Below are 13 crystals that contain carbon with their maximum zone-centre phonon frequency without LO shift, refractive index and effective electron mass. Every value comes from an r2SCAN calculation in the unnamed code.

```
crystal            max. phonon at Γ, no LO shift (cm⁻¹)  long-wavelength refractive index  electron mass (mₑ)
SiC (wurtzite)                                   846.55                             2.566                0.35
LiCSN (R3m)                                     2211.11                             1.572                1.23
GeC (zinc blende)                                671.86                             2.747                0.32
SrMgC4 (Cmmm)                                   1969.54                             1.851                0.50
CuCNO (P6_3mc)                                  2408.67                             1.953                0.65
Si7SnC8 (P3m1)                                   960.87                             2.636                0.39
CaMgC4 (Cmmm)                                   1987.54                             1.908                0.48
ZnCO3 (R-3c)                                    1416.78                             1.799                0.69
YGaCO (P6_3mc)                                   661.63                             2.676                0.63
SiCN2 (Pmn2_1)                                  1188.44                             2.266                0.59
Si4SnC5 (I-4m2)                                  896.20                             2.655                0.29
Na2MgC2O6 (R-3)                                 1451.00                             1.553                1.19
Na2CO3 (C2/m)                                   1457.55                             1.508                0.61
```

The effective electron mass and the refractive index tend to move in opposite directions: a larger effective electron mass usually comes with a lower refractive index. Compare YGaCO with CaMgC4: a larger effective electron mass for YGaCO (0.63 mₑ against 0.48 mₑ) comes with a higher refractive index (2.676 against 1.908). Of all entries, LiCSN shows the largest effective electron mass and Si4SnC5 the smallest effective electron mass.

Calculations of this kind do not show whether all of these crystals can be made. Some of them exist only on paper.